## Table of effective electron mass and bulk modulus for crystals that contain silicon

My calculations with PBEsol in the unnamed code gave the effective electron mass and bulk modulus of the 12 crystals that contain silicon shown in the table.

| crystal | electron mass (mₑ) | bulk modulus (GPa) |
|---|---|---|
| Mg2SiSnN4 (Pc) | 0.3 | 148.31 |
| Na2La2Si3O10 (I4/mmm) | 0.4 | 156.08 |
| SiGeO4 (P2_1) | 0.6 | 15.87 |
| SiCO4 (P2) | 0.6 | 105.49 |
| SiGeSn6O16 (Immm) | 0.2 | 204.72 |
| Si3Ge2SnN8 (Pm) | 0.4 | 156.61 |
| SiSnN2O (Cc) | 0.4 | 69.61 |
| Zn4SiSnO8 (I-4) | 0.3 | 116.20 |
| SiGe3Sn4O16 (Immm) | 0.2 | 217.65 |
| SiGe3N4O2 (P1) | 0.4 | 87.96 |
| HfSiS4 (I4_1/amd) | 0.3 | 93.65 |
| TiSiGeSnO8 (P1) | 1.0 | 10.58 |

I found the highest bulk modulus for SiGe3Sn4O16, at 217.65 GPa, while the lowest belongs to TiSiGeSnO8, at 10.58 GPa. There is a rough trend in the table. The crystals with a larger effective electron mass usually have a lower bulk modulus. I noticed at least one case that does not fit. With 0.4 mₑ, the effective electron mass of Na2La2Si3O10 is larger than the 0.3 mₑ of HfSiS4, but the bulk modulus of Na2La2Si3O10 is higher, at 156.08 GPa against 93.65 GPa.

Calculations like these do not show whether all of these crystals can actually be made, and some of them exist only on paper.